**Crystals that contain nitrogen and their calculated volume per atom and effective hole mass**

The following table summarizes the volume per atom and effective hole mass calculated for 10 crystals that contain nitrogen, where every calculation used PBEsol in VASP.

```json
[
  {"crystal": "Cs2S3N2O3", "structure": "Pm", "volume per atom (Å³)": 23.7, "hole mass (mₑ)": 2.89},
  {"crystal": "AgNO3", "structure": "R-3c", "volume per atom (Å³)": 12.7, "hole mass (mₑ)": 2.27},
  {"crystal": "Ta3SbN4O4", "structure": "Cm", "volume per atom (Å³)": 13.6, "hole mass (mₑ)": 1.24},
  {"crystal": "YSc2Ga2N5", "structure": "R-3m", "volume per atom (Å³)": 11.1, "hole mass (mₑ)": 0.62},
  {"crystal": "AlGa2N3", "structure": "P6_3mc", "volume per atom (Å³)": 11.1, "hole mass (mₑ)": 0.57},
  {"crystal": "Sc3InN4", "structure": "Cmmm", "volume per atom (Å³)": 11.5, "hole mass (mₑ)": 0.42},
  {"crystal": "ZrGe5N8", "structure": "R-3m", "volume per atom (Å³)": 10.7, "hole mass (mₑ)": 0.40},
  {"crystal": "Ga3InN4", "structure": "Pm", "volume per atom (Å³)": 12.3, "hole mass (mₑ)": 0.34},
  {"crystal": "B5P4N", "structure": "Cm", "volume per atom (Å³)": 10.3, "hole mass (mₑ)": 0.29},
  {"crystal": "Li3AlN2", "structure": "I4_1/amd", "volume per atom (Å³)": 10.3, "hole mass (mₑ)": 0.23}
]
```

A larger effective hole mass is mostly found in crystals whose volume per atom is also larger. Not all pairs follow the trend. For Ga3InN4, the volume per atom is larger than for YSc2Ga2N5 (12.3 Å³ against 11.1 Å³), while the effective hole mass of Ga3InN4 (0.34 mₑ) is smaller than that of YSc2Ga2N5 (0.62 mₑ). The 3 crystals that contain oxygen have a mean volume per atom of 16.7 Å³, while the remaining ones average 11.0 Å³.